## Computed density, mean nearest-neighbour distance and formation energy, crystals of space group Pmmm

Scope: 13 crystals of space group Pmmm. Quantities: density, mean nearest-neighbour distance and formation energy. Method: r2SCAN, run in VASP. Mean atomic mass is derived from the formula, not from the calculations.

| crystal | density (g/cm³) | mean atomic mass (u) | mean nearest-neighbour distance (Å) | formation energy (eV/atom) |
|---|---|---|---|---|
| GeSn3O8 | 6.715 | 46 | 1.99 | −1.837 |
| HfTi3Ge4 | 7.599 | 77 | 2.63 | −0.483 |
| CdHg2SnTe4 | 8.153 | 143 | 3.06 | −0.197 |
| Ge3SnTe4 | 6.269 | 106 | 3.00 | −0.048 |
| YSc2InN4 | 5.750 | 44 | 2.31 | −1.537 |
| In3Ag12Au | 10.511 | 115 | 2.92 | −0.046 |
| YAl2InN4 | 5.723 | 39 | 2.23 | −0.837 |
| Hf2SiGe | 10.485 | 114 | 2.70 | −0.462 |
| VNi4Mo | 9.097 | 64 | 2.50 | −0.132 |
| Ta3NbRu4 | 13.605 | 130 | 2.71 | −0.337 |
| HfTi2NbO8 | 6.040 | 41 | 2.00 | −3.314 |
| NiPtRu2 | 14.194 | 114 | 2.53 | 0.125 |
| Sn3Pb3Te5S | 7.037 | 137 | 3.14 | −0.371 |

The density and the formation energy tend to rise together. Where the density is higher, the formation energy is mostly higher. Compare Hf2SiGe and Ge3SnTe4. The density is 10.485 g/cm³ for Hf2SiGe and 6.269 g/cm³ for Ge3SnTe4, and the formation energy is −0.462 eV/atom for Hf2SiGe and −0.048 eV/atom for Ge3SnTe4. The crystal with the higher density thus has the lower formation energy, against the tendency. Of all entries, NiPtRu2 has the highest formation energy (0.125 eV/atom). The lowest belongs to HfTi2NbO8 (−3.314 eV/atom).